# Calculated Debye temperature, elastic constant C13 and longitudinal speed of sound of crystals that contain fluorine

Calculated Debye temperature, elastic constant C13 and longitudinal speed of sound for 6 crystals that contain fluorine. Method: PBEsol. Code: VASP 6.6.1.

| crystal | elastic Debye temperature (K) | C13 (GPa) | longitudinal speed of sound (km/s) |
|---|---|---|---|
| BaPbF6 (R-3m) | 241.6 | 28.29 | 3.608 |
| BaSrF4 (P4/mmm) | 319.3 | 46.64 | 4.752 |
| Cs2CuBiF6 (P4/mmm) | 200.7 | 17.46 | 2.995 |
| ZnF2 (rutile) | 398.0 | 94.51 | 5.698 |
| TaSF2 (P4/mmm) | 370.1 | 21.50 | 5.786 |
| MgPdF6 (R-3) | 379.5 | 33.52 | 4.223 |

Crystals with a higher elastic constant C13 mostly have a higher Debye temperature too. Not without exceptions. Compare BaPbF6 and TaSF2. BaPbF6 has the higher elastic constant C13, 28.29 GPa against 21.50 GPa. But its Debye temperature is lower, 241.6 K against 370.1 K. Elastic constant C13 runs from 17.46 GPa for Cs2CuBiF6 up to 94.51 GPa for ZnF2.